**Volume per atom, effective electron mass and formation energy for a set of crystals of space group P3m1**

This table collects volume per atom, effective electron mass and formation energy for 6 crystals of space group P3m1, each calculated with rVV10 in the unnamed plane-wave code.

| crystal | volume per atom (Å³) | electron mass (mₑ) | formation energy (eV/atom) |
|---|---|---|---|
| Sn3I5Br | 40.4 | 0.39 | -0.91 |
| WMo3Te6Se2 | 25.2 | 0.87 | -0.22 |
| ScGeSnSbSe3S2 | 25.1 | 0.57 | -0.72 |
| ScGeSnSbSe2S3 | 24.4 | 0.62 | -0.80 |
| SiGeP2 | 23.7 | 0.36 | -0.06 |
| MgZn2Sn3O6 | 16.0 | 0.65 | -1.50 |

At the top of the range in volume per atom stands Sn3I5Br with 40.4 Å³. At the bottom stands MgZn2Sn3O6 with 16.0 Å³. Formation energy does not follow volume per atom in any clear way here.